Calculated minimum optical phonon frequency and maximum zone-centre phonon frequency without LO shift of crystals that contain calcium

Listed: 8 crystals that contain calcium, with their minimum optical phonon frequency and maximum zone-centre phonon frequency without LO shift from MACE-MPA-0 calculations in MACE 0.3.16.

| crystal | structure | min. optical phonon at Γ (cm⁻¹) | max. phonon at Γ, no LO shift (cm⁻¹) |
|---|---|---|---|
| Ca3BiPO7 | I4mm | −326.5 | 842.25 |
| CaTi2SnO6 | Fm-3m | −182.2 | 833.34 |
| SrCaHf4Sn2O12 | I4/mmm | −155.5 | 798.79 |
| CaYScO4 | I4mm | −145.5 | 681.24 |
| Ca4ZnO5 | I4/m | −131.3 | 420.42 |
| Ca2TaAlO6 | P4/mmm | 14.1 | 774.22 |
| CaAl8CdCo2 | Cmmm | 41.0 | 450.03 |
| Ca4As2Se | P-6m2 | 59.1 | 301.15 |

- The minimum optical phonon frequency is highest for Ca4As2Se (59.1 cm⁻¹) and lowest for Ca3BiPO7 (−326.5 cm⁻¹).
- Maximum zone-centre phonon frequency without LO shift and minimum optical phonon frequency mostly run opposite: a higher maximum zone-centre phonon frequency without LO shift usually means a lower minimum optical phonon frequency.
- An exception: the maximum zone-centre phonon frequency without LO shift of Ca2TaAlO6 is higher than that of CaYScO4 (774.22 cm⁻¹ against 681.24 cm⁻¹), but its minimum optical phonon frequency is higher (14.1 cm⁻¹ against −145.5 cm⁻¹).

The phonon table uses negative numbers to denote imaginary frequencies. An imaginary frequency means the structure is unstable in the form considered.